Films that contain tantalum: computed density of states near the Fermi level and work function

Calculated values of the density of states near the Fermi level and work function are reported for 16 films that contain tantalum. All calculations were performed with VASP 6.6.1 at the r2SCAN+rVV10 level. The crystal structures were not relaxed in these calculations but taken from a prior relaxation with PBE.

| crystal | crystal structure | film | DOS within 0.2 eV of the Fermi level (states/eV per atom) | work function (eV) |
|---|---|---|---|---|
| Hf2Ta3C5(110) | I4/mmm | 6.8 Å | 0.221 | 3.5 |
| TiTaNbC3(110) | I4mm | 8.9 Å | 0.244 | 3.8 |
| TaW2Mo2(100) | – | 13 Å, Ta at the surface | 0.652 | 3.9 |
| TiTa4WC6(010) | C2/m | 9.4 Å | 0.338 | 4.0 |
| TaNb2N3(10-10) | P-62m | 8.9 Å | 0.287 | 4.1 |
| HfTa2C3(001) | Immm | 14.4 Å | 0.274 | 4.3 |
| Ta2NbSi6(001) | C222 | 6.6 Å | 0.797 | 4.3 |
| Ta3Si4Ge2(001) | C2 | 13.3 Å | 0.614 | 4.4 |
| Ta2NbSiC2(110) | I4mm | 6.6 Å | 0.473 | 4.4 |
| ScTaRu2Si2(100) | Pmn2_1 | 8.0 Å | 0.673 | 4.5 |
| TaVH(010) | Fdd2 | 4.5 Å | 0.745 | 4.5 |
| TaNb3(110) | Fm-3m | 9.4 Å | 1.288 | 4.8 |
| TaPd3(100) | I4/mmm | 7.9 Å | 0.775 | 4.8 |
| TaW2CN2(010) | Amm2 | 13.2 Å | 0.254 | 4.8 |
| TaNb2W2Mo(010) | – | 9 Å, Ta at the surface | 0.777 | 4.9 |
| Ta2W(110) | P4/mmm | 6.9 Å | 1.156 | 4.9 |

- The highest density of states near the Fermi level is found for TaNb3(110) (1.288 states/eV per atom), the lowest for Hf2Ta3C5(110) (0.221 states/eV per atom).
- As a general tendency, crystals whose work function is larger also have a higher density of states near the Fermi level.
- This tendency is not followed by TaW2CN2(010) and Ta2NbSi6(001). Although the work function of TaW2CN2(010) is larger (4.8 eV against 4.3 eV), its density of states near the Fermi level of 0.254 states/eV per atom is lower than the 0.797 states/eV per atom of Ta2NbSi6(001).
- HfTa2C3(001) and TaW2Mo2(100) do not follow the tendency either. With 4.3 eV against 3.9 eV, the work function of HfTa2C3(001) is larger, but its density of states near the Fermi level is lower (0.274 states/eV per atom against 0.652 states/eV per atom).
- The mean density of states near the Fermi level is 0.301 states/eV per atom for the 6 members that contain carbon and 0.776 states/eV per atom for the remainder of the set.